# Mean nearest-neighbour distance and density for a set of crystals of four elements

For 17 crystals of four elements, the mean nearest-neighbour distance and density below were computed with r2SCAN using VASP. No calculation is needed for the mean atomic mass: the formula gives it.

```
crystal              mean nearest-neighbour distance (Å)  mean atomic mass (u)  density (g/cm³)
TaNbW5Mo (R3m)                                     2.739                   161           16.358
NbWSiGe (Pmm2)                                     2.570                    94            9.859
Ta4GaTe4Se4 (F-43m)                                2.560                   125            8.162
GaAuTeS (Fmmm)                                     2.738                   107            7.839
Zr2Ti2NbN5 (Immm)                                  2.186                    44            6.751
SiGe2SnO8 (P2/m)                                   1.862                    35            6.046
ZnCu2GeTe4 (Ama2)                                  2.577                    97            5.918
LaNi2PbS6 (Fm-3m)                                  2.466                    66            5.764
LuScAl2O6 (P-3m1)                                  1.917                    37            5.719
In3AgAs2Se2 (P-4m2)                                2.637                    95            5.571
Sc3AlInN5 (Cm)                                     2.143                    35            5.173
AlGaIn2As4 (R3m)                                   2.501                    78            5.080
AlIn3As2P2 (Pmm2)                                  2.496                    73            4.738
AlGa2As2P (Imm2)                                   2.415                    58            4.380
KLiSnN2 (P-4m2)                                    2.246                    39            3.735
MgScGaC2 (P-4m2)                                   2.254                    33            3.719
Al3GaPN3 (P1)                                      1.960                    28            3.670
```

The mean nearest-neighbour distance is largest for TaNbW5Mo, at 2.739 Å, and smallest for SiGe2SnO8, at 1.862 Å. Where the mean nearest-neighbour distance is larger, the mean atomic mass tends to be higher too. In3AgAs2Se2 goes against this: its mean nearest-neighbour distance is larger than that of Ta4GaTe4Se4 (2.637 Å against 2.560 Å), yet its mean atomic mass is lower (95 u against 125 u). TaNbW5Mo and GaAuTeS almost match in mean nearest-neighbour distance (2.739 Å against 2.738 Å). Their mean atomic masses, 161 u and 107 u, do not.